**Table of band gaps for crystals of two elements**

For 13 crystals of two elements I calculated the band gaps with HSE06@PBE, running the calculations in GPAW. The table lists the results. The structures used here had already been relaxed with r2SCAN. Note on the mean atomic mass: it is derived from the formula, not from the calculations.

| crystal | structure | mean atomic mass (u) | band gap (eV) |
|---|---|---|---|
| LiH | rock salt | 4.0 | 3.98 |
| Si13Ge | Cm | 31.3 | 1.11 |
| Si7Ge | P-43m | 33.7 | 0.95 |
| Mg3As2 | Pn-3m | 44.6 | 1.43 |
| BaH2 | Pnma | 46.4 | 3.80 |
| ZnS | P4_2/mnm | 48.7 | 3.45 |
| KBr | CsCl type | 59.5 | 5.11 |
| KBr | rock salt | 59.5 | 5.52 |
| CaBr2 | fluorite | 66.6 | 5.06 |
| CsH | rock salt | 67.0 | 3.24 |
| LaBr3 | P6_3/m | 94.7 | 5.39 |
| ZnTe | wurtzite | 96.5 | 2.12 |
| CsAu | CsCl type | 164.9 | 1.14 |

The mean atomic mass and the band gap do not follow each other in any clear way here.